# Calculated density and volume per atom for crystals of three elements

Using VASP with PBE, we calculated the density and volume per atom for 10 crystals of three elements. The table shows what came out. The mean atomic mass simply follows from each formula and does not come from the calculations.

\begin{tabular}{lrrrr}
\hline
crystal & structure & density (g/cm³) & mean atomic mass (u) & volume per atom (Å³) \\
\hline
RbLa2Cl2 & P6/mmm & 2.948 & 86.8 & 48.9 \\
Mn2AlCu3 & P6/mmm & 3.712 & 54.6 & 24.4 \\
NaRuS3 & cubic perovskite & 3.559 & 44.0 & 20.6 \\
CaZr2N3 & Cmmm & 5.127 & 44.1 & 14.3 \\
TaTl3Ag3 & R-3m & 11.522 & 159.7 & 23.0 \\
Al5GaP6 & P-4m2 & 2.587 & 32.5 & 20.9 \\
Zn2BeSe3 & I-4m2 & 4.874 & 62.8 & 21.4 \\
PrBe3Si & I-4m2 & 4.465 & 39.2 & 14.6 \\
Ga2GeSe2 & R-3m & 5.413 & 74.0 & 22.7 \\
MgZnTe2 & P-4m2 & 4.471 & 86.2 & 32.0 \\
\hline
\end{tabular}

The volume per atom spans from 14.3 Å³ for CaZr2N3 to 48.9 Å³ for RbLa2Cl2. The mean atomic mass and the volume per atom mostly rise together here.

CaZr2N3 and Al5GaP6 go against this. Although CaZr2N3 has the higher mean atomic mass of the two, 44.1 u against 32.5 u, its volume per atom is smaller, 14.3 Å³ against 20.9 Å³. Compare RbLa2Cl2 and MgZnTe2. Their mean atomic masses are close, at 86.8 u and 86.2 u, while the volume per atom is 48.9 Å³ for RbLa2Cl2 and 32.0 Å³ for MgZnTe2.